For 8 crystals of space group P2_1/m that contain vanadium, we calculate the density and mean nearest-neighbour distance with PBE, running the calculations in VASP 6.6.1, and collect the results in the table below. The mean atomic mass is simple arithmetic on the formula, not an output of the calculations.

| crystal | density (g/cm³) | mean atomic mass (u) | mean nearest-neighbour distance (Å) |
|---|---|---|---|
| TiVSi2 | 4.578 | 38.74 | 2.451 |
| NbV | 7.529 | 71.92 | 2.645 |
| TaVO5 | 5.576 | 44.56 | 1.802 |
| TiVO4 | 2.745 | 27.13 | 1.798 |
| LiV2O4 | 3.704 | 24.69 | 1.935 |
| TiVCo2Si2 | 6.029 | 45.47 | 2.362 |
| Hf2VC3 | 10.822 | 73.99 | 2.195 |
| TaV | 12.012 | 115.95 | 2.667 |

Crystals with a larger mean nearest-neighbour distance mostly have a higher density as well. Compare TiVSi2 with Hf2VC3. The mean nearest-neighbour distance is larger for TiVSi2, 2.451 Å against 2.195 Å, and still the density of TiVSi2 is lower: 4.578 g/cm³ against 10.822 g/cm³. TaV has the largest mean nearest-neighbour distance in the table, 2.667 Å, while TiVO4 has the smallest, 1.798 Å. NbV and TaV have nearly the same mean nearest-neighbour distance, 2.645 Å and 2.667 Å, but clearly different densities, 7.529 g/cm³ and 12.012 g/cm³.